Films that contain sodium: calculated mean nearest-neighbour distance and surface energy

The following table contains calculated mean nearest-neighbour distance and surface energy for 14 films that contain sodium. All calculations used PET-OMAD-S and were run in UPET.

```
crystal,crystal structure,film,mean nearest-neighbour distance (Å),surface energy (J/m²)
NaPb3(111),Cu3Au type,14.0 Å,3.3390,0.32
NaIn(001),Fd-3m,9.3 Å,3.1867,0.47
NaBiTe2(11-20),R3m,5.2 Å,2.8858,0.18
NaLaS2(110),I4_1/amd,6.1 Å,2.7631,0.72
NaInTeSe(100),C2/m,8.0 Å,2.7585,0.13
NaYS2(11-20),R-3m,6.0 Å,2.6668,0.99
Na2S(010),Pnma,6.5 Å,2.6575,0.48
KNaGe7(11-20),P3m1,6.3 Å,2.6507,0.43
NaAuSe(11-20),P6_3/mmc,6.6 Å,2.6051,0.30
NaS(10-10),P-62m,11.0 Å,2.4569,0.47
NaBeAs(11-20),P6_3/mmc,5.7 Å,2.3583,0.92
Na2TeO3(100),Pma2,15.9 Å,2.0847,0.39
NaTaO3(001),Pnma,11.1 Å,1.9908,1.11
NaReO4(001),I4_1/a,5.8 Å,1.8521,0.18
```

We find no consistent trend linking the surface energy to the mean nearest-neighbour distance among the entries listed. A similar mean nearest-neighbour distance does not imply a similar surface energy: NaYS2(11-20) and Na2S(010) have a mean nearest-neighbour distance of 2.6668 Å and 2.6575 Å respectively, whereas their surface energies are 0.99 J/m² and 0.48 J/m². The mean nearest-neighbour distance ranges from 1.8521 Å for NaReO4(001) to 3.3390 Å for NaPb3(111).